# Results for zirconium vacancies: outward shift of the neighbours and defect formation energy

We report the outward shift of the neighbours and defect formation energy of 12 zirconium vacancies. All values were computed with PET-OMat-S in UPET.

| crystal | crystal structure | defect | mean outward shift of neighbours (Å) | defect formation energy (eV) |
|---|---|---|---|---|
| ZrHfTi2N4 | Pmmm | Zr vacancy, cell of 31 atoms | 0.005 | 3.185 |
| Zr2HfTiN4 | R3m | Zr vacancy (site 1 of 2), cell of 31 atoms | 0.071 | 2.515 |
| ZrNbCN | R3m | Zr vacancy, cell of 27 atoms | 0.059 | 4.168 |
| Zr6HfC2N5 | Cm | Zr vacancy (site 5 of 6), cell of 27 atoms | 0.100 | 4.252 |
| Zr3Hf | P-6m2 | Zr vacancy (next to 12 Zr), cell of 35 atoms | 0.007 | 2.236 |
| Zr3NbC4 | R-3m | Zr vacancy (site 1 of 2), cell of 31 atoms | 0.078 | 7.664 |
| ZrN | NiAs type | Zr vacancy, +1.5% biaxial strain in the (0001) plane, cell of 35 atoms | 0.121 | 4.013 |
| ZrTiO4 | Pnc2 | Zr vacancy, cell of 23 atoms | 0.164 | 15.941 |
| ZrO2 | P2_1/c | Zr vacancy, cell of 23 atoms | 0.143 | 15.995 |
| Zr2AlC | P6_3/mmc | Zr vacancy, cell of 31 atoms | 0.143 | 4.923 |
| Zr4WC5 | R-3m | Zr vacancy (site 2 of 2), cell of 29 atoms | 0.121 | 8.439 |
| MgZrInC | P-6m2 | Zr vacancy, cell of 31 atoms | 0.140 | 5.011 |

We observe a positive trend between the defect formation energy and the outward shift of the neighbours. Exceptions may occur. The Zr vacancy in Zr4WC5 and the Zr vacancy in Zr2AlC form an exception. The Zr vacancy in Zr4WC5 leads in defect formation energy, with 8.439 eV against 4.923 eV. Its outward shift of the neighbours is smaller nonetheless, with 0.121 Å against 0.143 Å. For the 4 crystals that contain hafnium, the defect formation energy averages 3.047 eV. For the others, it averages 8.269 eV. At 15.995 eV, the Zr vacancy in ZrO2 shows the highest defect formation energy of the set. The Zr vacancy in Zr3Hf shows the lowest, with 2.236 eV.

All defects are neutral, and their energies are given for exchange of atoms with the pure elements.